## Calculated density, band gap and mean nearest-neighbour distance for crystals that contain copper

Calculated with B3PW91 in VASP: density, band gap and mean nearest-neighbour distance of 7 crystals that contain copper. Mean atomic mass is a property of the formula, not a result of these runs.

```
crystal      structure  mean atomic mass (u)  density (g/cm³)  band gap (eV)  mean nearest-neighbour distance (Å)
Cu2ZnSnS4        I-42m                  54.9             4.50          1.527                               2.3448
ZnCuAgSnS4         I-4                  60.5             4.62          1.484                               2.3775
Cu2ZnSnSe4       I-42m                  78.4             5.53          0.937                               2.4607
HfZnCu2Se4       I-42m                  85.9             6.07          2.276                               2.4673
AlCd2CuSe4         I-4                  78.9             5.16          1.871                               2.4803
AlCdCuHgSe4        I-4                  89.9             5.87          1.433                               2.4813
AlCuHg2Se4         I-4                 100.9             6.55          1.089                               2.4854
```

The mean nearest-neighbour distance ranges from 2.3448 Å for Cu2ZnSnS4 to 2.4854 Å for AlCuHg2Se4. Sorting by mean atomic mass brings out a trend. A higher mean atomic mass generally means a larger mean nearest-neighbour distance. The tendency does not always hold. For HfZnCu2Se4, the mean atomic mass is higher than for AlCd2CuSe4 (85.9 u against 78.9 u), and still its mean nearest-neighbour distance is smaller (2.4673 Å against 2.4803 Å).